## Worked example: maximum shift of a host atom and outward shift of the neighbours of niobium vacancies in crystals that contain phosphorus

For this exercise we calculated the maximum shift of a host atom and outward shift of the neighbours of 6 niobium vacancies in crystals that contain phosphorus with r2SCAN, using the unnamed code, and collected the results in the table.

```
crystal     crystal structure                                                               defect  max. shift of a host atom (Å)  mean outward shift of neighbours (Å)
TaNbP2                   Imm2                                         Nb vacancy, cell of 31 atoms                            0.0                                 0.027
NbP                    I4_1md  Nb vacancy, +1% biaxial strain in the (001) plane, cell of 35 atoms                            0.1                                -0.004
TaNb3AsP3                Pmm2                  Nb vacancy (next to 4 As and 2 P), cell of 31 atoms                            0.1                                -0.049
TaNb7As2P6                 Cm                           Nb vacancy (site 2 of 7), cell of 31 atoms                            0.1                                -0.035
Nb2AsP                   Imm2                  Nb vacancy (next to 2 As and 4 P), cell of 35 atoms                            0.1                                -0.003
Nb4P3C                   P3m1                           Nb vacancy (site 6 of 8), cell of 47 atoms                            0.2                                -0.187
```

In most cases, the crystal with the larger outward shift of the neighbours has the smaller maximum shift of a host atom. No crystal in the table exceeds the Nb vacancy in TaNbP2 in outward shift of the neighbours (0.027 Å), and none falls below the Nb vacancy in Nb4P3C (-0.187 Å).